# Refractive index and density calculated for crystals that contain sulfur

We consider 19 crystals that contain sulfur. Their refractive index and density were calculated at the r2SCAN+D3(BJ)-ATM level with the unnamed code and are listed in the table.

```
crystal,long-wavelength refractive index,density (g/cm³)
MgS (P6_3mc),1.940,2.09
K2S3 (Cmc2_1),1.960,2.19
AlS (P6_3mc),2.306,2.24
MgS (rock salt),2.215,2.70
AlCuS2 (P6_3/mmc),2.513,3.51
MgZn3S4 (P3m1),2.229,3.60
Ga2S3 (Cc),2.353,3.63
Zn3BeS4 (P-43m),2.309,3.85
SiSeS (P3m1),2.675,3.85
SnS2 (P4_2/nmc),2.390,3.88
GaS (P6_3mc),2.413,3.89
Y2CdS4 (spinel),2.355,3.95
VCu3S4 (P-43m),2.641,4.03
ZnS (zinc blende),2.331,4.18
AlGaAg2S4 (I-4),2.394,4.33
MoS2 (P6_3/mmc),3.411,4.88
NbCu3Se2S2 (Cmm2),2.594,4.96
TaCu3S4 (P-43m),2.438,5.12
WMoS4 (P-6m2),3.332,6.21
```

- A higher density is mostly accompanied by a higher refractive index in this set, though not in every case.
- An example that departs from the trend is ZnS. Its density of 4.18 g/cm³ lies above the 3.51 g/cm³ of AlCuS2, yet its refractive index is lower: 2.331 against 2.513.
- The refractive index ranges from 1.940 for MgS (P6_3mc) to 3.411 for MoS2.